**Minimum direct gap, effective electron mass and formation energy of crystals of space group C222**

Listed here are 17 crystals of space group C222 together with their minimum direct gap, effective electron mass and formation energy, each obtained from an r2SCAN calculation in VASP.

| crystal | minimum direct gap (eV) | electron mass (mₑ) | formation energy (eV/atom) |
|---|---|---|---|
| ZrHf3O8 | 4.863 | 0.65 | -3.86 |
| Hf3TiO8 | 3.500 | 1.03 | -3.75 |
| ZrHf2TiO8 | 3.464 | 0.97 | -3.71 |
| Zr2HfSiO8 | 3.908 | 0.94 | -3.46 |
| ZnBe2F6 | 6.718 | 0.77 | -3.13 |
| Y2Sc5AlN8 | 0.585 | 0.26 | -1.93 |
| Si3Sn9O16 | 1.550 | 0.50 | -1.86 |
| Y2Sc5InN8 | 0.891 | 0.30 | -1.83 |
| Y2Sc5GaN8 | 0.748 | 0.28 | -1.81 |
| Zr3HfS8 | 0.705 | 0.25 | -1.71 |
| Ge2SnO6 | 3.233 | 0.40 | -1.61 |
| ZnBe2Cl6 | 5.517 | 0.69 | -1.42 |
| ZnBe2Br6 | 4.256 | 0.47 | -1.09 |
| Mg3Te2Se | 1.838 | 0.19 | -1.07 |
| ZnCd3HgTe4Se | 0.742 | 0.07 | -0.52 |
| In6SbAsP4 | 0.467 | 0.04 | -0.33 |
| ZnBe2H6 | 6.056 | 0.55 | 0.00 |

The minimum direct gap is largest for ZnBe2F6 and smallest for In6SbAsP4, with values of 6.718 eV and 0.467 eV. Taken as a whole, the table shows a tendency for the minimum direct gap to be larger in crystals whose effective electron mass is larger. Not every pair follows the pattern. For Hf3TiO8 and ZnBe2H6, the effective electron masses are 1.03 mₑ and 0.55 mₑ, so Hf3TiO8 has the larger effective electron mass, yet the minimum direct gaps are 3.500 eV and 6.056 eV, and the minimum direct gap of Hf3TiO8 is the smaller one. Among the 4 crystals that contain beryllium, the minimum direct gap averages 5.637 eV, while the others average 2.038 eV.